This table gives calculated values, not measured ones: the maximum zone-centre phonon frequency without LO shift and volume per atom of 7 crystals of space group P-3m1 that contain bismuth, obtained with PBEsol in CP2K 2026.2.

| crystal | max. phonon at Γ, no LO shift (cm⁻¹) | volume per atom (Å³) |
|---|---|---|
| Pt3Bi2 | 159.07 | 22.514 |
| Ag3Bi2 | 148.34 | 24.187 |
| Sn3Bi2 | 106.18 | 33.904 |
| Bi2SbS3 | 217.52 | 24.413 |
| Pb3Bi2 | 85.59 | 35.870 |
| Bi2SbTe3 | 109.67 | 32.599 |
| CsMo2BiO8 | 956.93 | 22.433 |

The volume per atom ranges from 22.433 Å³ for CsMo2BiO8 to 35.870 Å³ for Pb3Bi2. In general, the volume per atom falls as the maximum zone-centre phonon frequency without LO shift rises, although not in every case. The tendency does not hold between Bi2SbS3 and Pt3Bi2: the maximum zone-centre phonon frequency without LO shift is 217.52 cm⁻¹ for Bi2SbS3 and 159.07 cm⁻¹ for Pt3Bi2, but the volume per atom is 24.413 Å³ for Bi2SbS3 and 22.514 Å³ for Pt3Bi2, so Bi2SbS3 has the larger volume per atom.